For 9 films with (100) faces that contain zinc, we calculated the work function, surface energy, mean nearest-neighbour distance and band gap with PBE, using VASP, and collect the results here.

```
crystal        crystal structure    film  work function (eV)  surface energy (J/m²)  mean nearest-neighbour distance (Å)  band gap (eV)
MgZn(100)                   Pmmn   4.7 Å                3.69                  0.745                               2.7563          0.000
MgZnO2(100)                 Pmmn   4.6 Å                4.57                  1.877                               2.0859          0.000
ZnAl4Pd(100)                I422   9.3 Å                4.05                  0.994                               2.5400          0.000
ZnTeO4(100)                 Pnma   9.7 Å                5.91                  1.176                               1.9068          0.000
CaZn2Si2(100)               Imm2   6.1 Å                3.83                  0.822                               2.6106          0.000
Zn2Al5(100)                 C2/m   9.4 Å                3.98                  0.799                               2.7380          0.000
Mg4ZnPd(100)                C2/m  10.1 Å                3.38                  0.704                               2.7746          0.000
Zr2Zn(100)                I4/mmm   6.6 Å                3.77                  1.680                               2.9176          0.000
ZnAl4Cu(100)                I422   9.3 Å                4.14                  0.986                               2.5227          0.000
```

- In this set, the surface energy is highest for MgZnO2(100) (1.877 J/m²) and lowest for Mg4ZnPd(100) (0.704 J/m²).
- As the surface energy rises, the work function mostly rises too, though not in every case.
- Zr2Zn(100) runs against this trend: its surface energy is higher than that of ZnAl4Cu(100) (1.680 J/m² against 0.986 J/m²), yet its work function, at 3.77 eV, is smaller than the 4.14 eV of ZnAl4Cu(100).